Density, formation energy, mean nearest-neighbour distance and longitudinal speed of sound across crystals that contain sulfur

This memo reports density, formation energy, mean nearest-neighbour distance and longitudinal speed of sound for 8 crystals that contain sulfur. All values come from MACE-MPA-0 calculations in MACE.

```
crystal             density (g/cm³)  formation energy (eV/atom)  mean nearest-neighbour distance (Å)  longitudinal speed of sound (km/s)
Pb6Te2Se3S (P3m1)              7.79                     -0.5122                                 3.14                               3.008
Cd3SeS2 (P-3m1)                6.10                     -0.4953                                 2.78                               4.120
Sn3Se2S (P-3m1)                5.64                     -0.4234                                 2.98                               3.678
MnZnCd2S4 (Cm)                 4.16                     -0.6573                                 2.43                               4.329
Mg3Cd3Se5S (P31m)              4.12                     -0.9594                                 2.59                               3.950
LaSc2S4Br (P4/mmm)             3.01                     -1.9006                                 2.60                               4.962
SiGeS2O2 (C2)                  2.82                     -1.3491                                 1.84                               4.793
AlPS4 (I-4)                    2.20                     -0.5550                                 2.11                               4.549
```

Crystals with a higher longitudinal speed of sound mostly have a lower density. One exception is LaSc2S4Br compared with AlPS4. Its longitudinal speed of sound is higher (4.962 km/s against 4.549 km/s), while its density is higher (3.01 g/cm³ against 2.20 g/cm³). Splitting the table, the 4 crystals that contain selenium give a mean longitudinal speed of sound of 3.689 km/s, the remaining ones 4.658 km/s.